Density of states near the Fermi level, substitution energy, distance to the site's neighbours and change in volume per atom for a set of lanthanum-doped crystals

The density of states near the Fermi level, substitution energy, distance to the site's neighbours and change in volume per atom in this table were calculated for 7 lanthanum-doped crystals with PBEsol. The calculations were run in the unnamed code.

```
crystal  crystal structure                      defect  DOS within 0.4 eV of the Fermi level (states/eV per atom)  substitution energy (eV)  mean distance to neighbours (Å)  change in volume (%)
MoN                 P6_3mc  La-doped, cell of 32 atoms                                                      0.461                     2.412                            2.375                 4.232
GdO            zinc blende  La-doped, cell of 32 atoms                                                      1.821                     0.203                            2.392                 0.979
GdCo5               P6/mmm  La-doped, cell of 36 atoms                                                      1.453                     0.429                            3.062                 0.871
YSi2              I4_1/amd  La-doped, cell of 30 atoms                                                      0.446                    -0.219                            3.106                 1.205
Y5Si3             P6_3/mcm  La-doped, cell of 32 atoms                                                      0.692                     0.578                            3.120                 1.057
SrPt2Si             P6_222  La-doped, cell of 36 atoms                                                      0.399                    -0.592                            3.496                -0.020
KHg2                  Imma  La-doped, cell of 24 atoms                                                      0.562                    -0.244                            3.699                -3.308
```

In general, the substitution energy tends to be lower where the distance to the site's neighbours is larger, though not in every case. Not every pair follows the pattern. For La-doped Y5Si3 and La-doped GdO, the distances to the site's neighbours are 3.120 Å and 2.392 Å, so La-doped Y5Si3 has the larger distance to the site's neighbours, yet the substitution energies are 0.578 eV and 0.203 eV, and the substitution energy of La-doped Y5Si3 is the higher one. La-doped MoN and La-doped GdO differ little in distance to the site's neighbours (2.375 Å and 2.392 Å) but clearly in substitution energy (2.412 eV and 0.203 eV). Of all entries, La-doped MoN has the smallest distance to the site's neighbours at 2.375 Å, and La-doped KHg2 the largest at 3.699 Å.